### Summary of band gap and formation energy across crystals that contain caesium

Entries: 9 crystals that contain caesium. Columns: band gap and formation energy, as calculated with r2SCAN in VASP 6.6.1.

```json
[
  {"crystal": "Cs2AuAsI6", "structure": "P4/mmm", "band gap (eV)": 0.0, "formation energy (eV/atom)": -0.9277},
  {"crystal": "CsNa2Bi", "structure": "Heusler", "band gap (eV)": 0.6, "formation energy (eV/atom)": -0.4694},
  {"crystal": "Cs2PdI6", "structure": "I4/mmm", "band gap (eV)": 0.7, "formation energy (eV/atom)": -1.0862},
  {"crystal": "CsFeBr4", "structure": "P4/mmm", "band gap (eV)": 0.8, "formation energy (eV/atom)": -1.2084},
  {"crystal": "Cs2Pt3Se4", "structure": "Fmmm", "band gap (eV)": 1.5, "formation energy (eV/atom)": -0.8410},
  {"crystal": "CsPbI2Br", "structure": "P4/mmm", "band gap (eV)": 1.7, "formation energy (eV/atom)": -1.4020},
  {"crystal": "Cs3RbPt2Cl12", "structure": "P-4m2", "band gap (eV)": 2.2, "formation energy (eV/atom)": -1.4987},
  {"crystal": "CsNbO3", "structure": "Amm2", "band gap (eV)": 4.1, "formation energy (eV/atom)": -2.6525},
  {"crystal": "Cs3BiCl6", "structure": "Fm-3m", "band gap (eV)": 4.4, "formation energy (eV/atom)": -1.8229}
]
```

The band gap tends to fall as the formation energy rises, with some exceptions. The comparison between Cs2Pt3Se4 and Cs2PdI6 breaks the pattern. The formation energy is -0.8410 eV/atom for Cs2Pt3Se4 and -1.0862 eV/atom for Cs2PdI6, but the band gap of Cs2Pt3Se4, 1.5 eV, is larger than the 0.7 eV found for Cs2PdI6. CsNa2Bi has the highest formation energy (-0.4694 eV/atom), CsNbO3 the lowest (-2.6525 eV/atom).